# Crystals of space group P4mm that contain oxygen: band gap, formation energy and volume per atom

Below are the band gap, formation energy and volume per atom of 17 crystals of space group P4mm that contain oxygen. Each value was computed with LDA in VASP 6.6.1.

| crystal | band gap (eV) | formation energy (eV/atom) | volume per atom (Å³) |
|---|---|---|---|
| AlCuO2 | 0.000 | -1.6102 | 10.12 |
| MgGeO3 | 1.532 | -2.2512 | 10.91 |
| NaTi2BiO6 | 2.266 | -2.7893 | 11.69 |
| Cr2Cu6BrClO8 | 0.000 | -1.1857 | 11.74 |
| WSeO6 | 0.000 | -1.4325 | 12.48 |
| K2TaNbO6 | 1.454 | -2.9440 | 12.58 |
| BaSrTiSnO6 | 1.847 | -3.0787 | 12.73 |
| CaSnO3 | 1.740 | -2.4996 | 12.94 |
| MgSnO3 | 1.378 | -2.0854 | 13.22 |
| BaSrHfSnO6 | 2.816 | -3.2198 | 13.52 |
| ZrSnPb2O6 | 2.296 | -2.2903 | 13.73 |
| AgBiO2 | 0.000 | -0.8202 | 14.37 |
| CuSnO2 | 0.000 | -1.0943 | 14.70 |
| Cr2Ag6BrClO8 | 0.675 | -1.0929 | 14.84 |
| YBiCl2O2 | 2.833 | -2.5255 | 16.68 |
| Cr2Au6BrClO8 | 0.000 | -0.6884 | 16.99 |
| Th2AsIO2 | 0.000 | -2.8186 | 20.30 |

In the series Cr2Cu6BrClO8 0.000 eV, Cr2Ag6BrClO8 0.675 eV, Cr2Au6BrClO8 0.000 eV, one element moves down its group at each step, but the band gap does not change in one direction throughout. There is a general tendency for the formation energy to be lower where the band gap is larger. The tendency does not hold for MgGeO3 and Th2AsIO2. The band gap of MgGeO3, 1.532 eV, is larger than that of Th2AsIO2, 0.000 eV, but its formation energy, -2.2512 eV/atom, is higher than the -2.8186 eV/atom of Th2AsIO2. Among the 3 crystals that contain copper, the band gap averages 0.000 eV, and among the others it averages 1.345 eV.